The table below lists minimum direct gaps for 7 crystals of space group P-4m2, calculated with PBE in FLEUR. Before these calculations, all structures were relaxed with PBEsol. Unlike the other columns, the mean atomic mass is taken from the formula rather than calculated.

| crystal | minimum direct gap (eV) | mean atomic mass (u) |
|---|---|---|
| HfTiN2F2 | 2.4 | 49 |
| CaCdO2 | 1.7 | 46 |
| Hf3SnO8 | 2.7 | 65 |
| CaZnO2 | 2.0 | 34 |
| LaTaO4 | 2.6 | 64 |
| NbInO4 | 2.4 | 45 |
| Si7Ge | 0.7 | 34 |

On the whole, the minimum direct gap rises with the mean atomic mass: where the mean atomic mass is higher, the minimum direct gap is mostly larger too. CaCdO2 and CaZnO2 go against this tendency. CaCdO2 has the higher mean atomic mass (46 u against 34 u), yet its minimum direct gap is smaller (1.7 eV against 2.0 eV). Hf3SnO8 has the largest minimum direct gap here, at 2.7 eV, and Si7Ge the smallest, at 0.7 eV.